## Point defects in crystals that contain hydrogen, calculated substitution energy, distance to the site's neighbours and maximum gap near the Fermi level

Below are substitution energy, distance to the site's neighbours and maximum gap near the Fermi level of 8 point defects in crystals that contain hydrogen. All values were calculated with PBEsol in Quantum ESPRESSO.

\begin{tabular}{lrrrrr}
\hline
crystal & crystal structure & defect & substitution energy (eV) & mean distance to neighbours (Å) & max. gap near the Fermi level (eV) \\
\hline
SrAlSnH & P3m1 & Si-doped, cell of 36 atoms & 0.178 & 2.4878 & 0.6 \\
BaH2 & Pnma & Ca-doped, cell of 24 atoms & 0.091 & 2.5970 & 2.3 \\
CsRb3H4 & Pm-3m & Na-doped, cell of 32 atoms & 0.220 & 2.6971 & 2.4 \\
RbNaH2O2 & Pm & Ag-doped, cell of 36 atoms & 1.883 & 2.1605 & 2.5 \\
LiH2BrO & Cmcm & Se-doped, cell of 40 atoms & 2.915 & 2.2759 & 3.4 \\
CaHF & half-Heusler & Ba-doped, cell of 24 atoms & 0.889 & 2.5447 & 4.0 \\
NaHF2 & R-3m & Ca-doped, cell of 32 atoms & 0.338 & 2.2692 & 6.5 \\
LiHF2 & R-3m & O-doped, cell of 32 atoms & 4.081 & 1.0691 & 6.6 \\
\hline
\end{tabular}

A smaller distance to the site's neighbours is mostly found in crystals whose substitution energy is higher. An exception: Na-doped CsRb3H4 has a higher substitution energy than Si-doped SrAlSnH (0.220 eV against 0.178 eV), while its distance to the site's neighbours is larger (2.6971 Å against 2.4878 Å). Of all crystals here, Na-doped CsRb3H4 has the largest distance to the site's neighbours and O-doped LiHF2 the smallest. All defects are neutral, and their energies are for atoms exchanged with the pure elements.